**Computed values: volume per atom, degree of spin polarisation near the Fermi level, maximum atomic spin moment and density of states near the Fermi level of crystals of two elements**

The table below lists the volume per atom, degree of spin polarisation near the Fermi level, maximum atomic spin moment and density of states near the Fermi level of 8 crystals of two elements, all calculated with PBEsol in VASP.

| crystal | structure | volume per atom (Å³) | degree of spin polarisation (%) | max. spin moment of an atom (μB) | DOS within 0.2 eV of the Fermi level (states/eV per atom) |
|---|---|---|---|---|---|
| CoNi4 | C2/m | 10.366 | 76 | 1.7 | 1.3 |
| Co5Pd | P-3m1 | 11.224 | 71 | 1.8 | 1.1 |
| NiPt | Imm2 | 12.864 | 46 | 0.8 | 1.6 |
| MnW | R-3m | 13.612 | 11 | 1.2 | 1.3 |
| MgCo | WC type | 13.880 | 64 | 1.3 | 1.3 |
| TaMn | Cmmm | 14.171 | 32 | 0.6 | 1.0 |
| CoAg2 | I4/mmm | 14.664 | 75 | 1.7 | 1.1 |
| MnAg3 | Cmmm | 16.164 | 41 | 3.8 | 0.5 |

As a general pattern, the volume per atom tends to be smaller where the density of states near the Fermi level is higher. Some crystals may not follow it. Not every pair follows it. Compare MgCo and Co5Pd: the density of states near the Fermi level of MgCo is 1.3 states/eV per atom, that of Co5Pd is 1.1 states/eV per atom, but for the volume per atom we find 13.880 Å³ for MgCo and 11.224 Å³ for Co5Pd, so the volume per atom of MgCo is larger. Looking down the column, MnAg3 has the largest volume per atom in the table (16.164 Å³), while CoNi4 has the smallest (10.366 Å³). Here is another way to group the data. Taking only the 3 crystals that contain manganese, the mean volume per atom is 14.649 Å³. All the others give 12.600 Å³.